# Calculated minimum direct gaps for crystals that contain sulfur

Below, the table shows the minimum direct gaps of 7 crystals that contain sulfur, as we calculate them with r2SCAN0 in VASP. For the geometry, we rely on a prior relaxation with HSE06. We do not calculate the mean atomic mass. We take it from the formula of each crystal.

```
crystal     structure  mean atomic mass (u)  minimum direct gap (eV)
Mg5CdS6          C2/m                  35.5                    4.174
GaCuS2          I-42d                  49.3                    3.108
Cu2ZnSnS4         I-4                  54.9                    2.354
ZnAg2SnS4       I-42m                  66.0                    2.313
Zn3Cd2Se4S        R3m                  76.9                    2.800
Zn3Hg2Se4S        R3m                  94.5                    1.810
CdPb5S6          C2/m                 111.7                    2.274
```

Most crystals follow one pattern here: the larger the minimum direct gap, the lower the mean atomic mass. The trend breaks for Zn3Cd2Se4S and Cu2ZnSnS4. Although the minimum direct gap of Zn3Cd2Se4S is larger (2.800 eV, compared with 2.354 eV for Cu2ZnSnS4), the mean atomic mass of Zn3Cd2Se4S is higher (76.9 u, compared with 54.9 u). The minimum direct gap ranges from 1.810 eV for Zn3Hg2Se4S up to 4.174 eV for Mg5CdS6. The mean minimum direct gap is 2.319 eV for the 4 crystals that contain zinc, compared with 3.185 eV for the rest of the table.